Calculated mean nearest-neighbour distance and band gap of single layers that contain phosphorus

We report the mean nearest-neighbour distance and band gap of 12 single layers that contain phosphorus, calculated at the PBEsol level with GPAW.

```
crystal	mean nearest-neighbour distance (Å)	band gap (eV)
Si2GeP3	2.2804	1.69
HgPSeS2	2.1620	1.68
Si3AsP2	2.2898	1.48
Si3As2P	2.3242	1.39
AlB3P4	1.9153	1.38
SrPbPBr	2.8848	1.37
Al2PN	1.9254	0.88
Sb2AsPSe8	2.3261	0.28
AlPS3	2.2413	0.00
Mn2P2Se5S	2.2465	0.00
AlPTe2Se2	2.5566	0.00
Fe2PCl	2.3123	0.00
```

The mean nearest-neighbour distance and the band gap do not appear to be related in any systematic way here. The mean band gap is 1.52 eV for the 3 crystals that contain silicon and 0.62 eV for all others.